**Crystals that contain tungsten compared by mean nearest-neighbour distance and density**

PBE calculations in VASP gave the mean nearest-neighbour distance and density listed here for 12 crystals that contain tungsten. The mean atomic mass is not a calculated result but follows from the formula.

| crystal | mean nearest-neighbour distance (Å) | density (g/cm³) | mean atomic mass (u) |
|---|---|---|---|
| Na2CuW2O8 (P-1) | 1.914 | 6.0 | 47 |
| ZrWO4 (I-4m2) | 2.034 | 7.2 | 57 |
| WMo5N6 (P-3m1) | 2.177 | 10.2 | 62 |
| NbW3O8 (P2/m) | 1.995 | 9.3 | 64 |
| TiWN (P31m) | 2.082 | 11.1 | 82 |
| W5Mo3N8 (C2/m) | 2.183 | 13.4 | 82 |
| ZrW2C3 (P-3m1) | 2.212 | 12.2 | 82 |
| Ta3Cr3W2N4 (P4mm) | 2.113 | 13.6 | 94 |
| Hf3WC4 (Pm-3m) | 2.282 | 13.4 | 96 |
| Hf2W3N5 (P-6m2) | 2.208 | 14.8 | 98 |
| HfWSe5 (I4mm) | 2.420 | 4.4 | 108 |
| InW3 (Fm-3m) | 2.814 | 16.1 | 167 |

Where the mean atomic mass is higher, the mean nearest-neighbour distance tends to be larger too. TiWN goes against this: its mean atomic mass is higher than that of WMo5N6 (82 u against 62 u), yet its mean nearest-neighbour distance is smaller (2.082 Å against 2.177 Å). Ta3Cr3W2N4 and W5Mo3N8 form one more exception, as Ta3Cr3W2N4 has the higher mean atomic mass of the two (94 u and 82 u) but a smaller mean nearest-neighbour distance (2.113 Å and 2.183 Å).

Densities from PBE are usually slightly too low, since its volumes are slightly larger than measured.